## Calculated band gaps of crystals of space group I-42d

This brief covers 14 crystals of space group I-42d. Their band gaps, as listed in the table, were calculated with PBE in VASP 6.6.1. Unlike the other columns, the mean atomic mass is determined by the formula alone.

| crystal | band gap (eV) | mean atomic mass (u) |
|---|---|---|
| TlCuSe2 | 0.000 | 106.5 |
| CdSnAs2 | 0.000 | 95.2 |
| SiGeN2 | 0.000 | 32.2 |
| MgGeAs2 | 0.541 | 61.7 |
| CuBO2 | 0.675 | 26.6 |
| Ti2SiN4 | 1.189 | 25.7 |
| SiPbC2 | 1.480 | 64.8 |
| GeSiC2 | 1.546 | 31.2 |
| LiInSe2 | 1.571 | 69.9 |
| CuBS2 | 1.760 | 34.6 |
| LiGaSe2 | 1.994 | 58.7 |
| HgCl2 | 2.137 | 90.5 |
| GeS2 | 2.564 | 45.6 |
| CdCl2 | 3.353 | 61.1 |

Although their mean atomic mass is almost equal, at 61.7 u for MgGeAs2 and 61.1 u for CdCl2, the two differ markedly in band gap: 0.541 eV against 3.353 eV. For these crystals, mean atomic mass and band gap vary largely independently of one another.